### Calculated mean nearest-neighbour distances for crystals of space group I4/mmm that contain oxygen

For 10 crystals of space group I4/mmm that contain oxygen, the mean nearest-neighbour distances were calculated with PET-OMAD-S+D3(BJ) in UPET and are given in the table. Values of the mean atomic mass derive from the formula rather than from the calculations.

```
crystal        mean nearest-neighbour distance (Å)  mean atomic mass (u)
Bi2SeO2                                      2.481                   106
Ba2HfO4                                      2.219                    74
Nb2PbBi2O9                                   2.095                    68
Ba2SnO4                                      2.208                    65
Ta2O5                                        1.903                    63
Ba4ZrTiSn2O12                                2.183                    56
Na2HgO2                                      2.100                    56
Li2La2Ti3O10                                 1.968                    35
Li2MgSb2O7                                   2.009                    33
Mg3ZnO4                                      2.086                    25
```

- The largest mean nearest-neighbour distance in the table is found for Bi2SeO2 (2.481 Å), the smallest for Ta2O5 (1.903 Å).
- A tendency is seen for the mean atomic mass to be higher in crystals whose mean nearest-neighbour distance is larger.
- This does not hold for Mg3ZnO4 and Ta2O5. The mean nearest-neighbour distance of Mg3ZnO4 is larger, 2.086 Å against 1.903 Å, while its mean atomic mass is lower, 25 u against 63 u.
- Ba4ZrTiSn2O12 and Nb2PbBi2O9 also run counter to the tendency, since for Ba4ZrTiSn2O12 a larger mean nearest-neighbour distance (2.183 Å vs. 2.095 Å for Nb2PbBi2O9) is accompanied by a lower mean atomic mass (56 u vs. 68 u for Nb2PbBi2O9).
- The mean nearest-neighbour distance of Nb2PbBi2O9 (2.095 Å) is close to that of Mg3ZnO4 (2.086 Å), while the mean atomic mass differs markedly: 68 u against 25 u.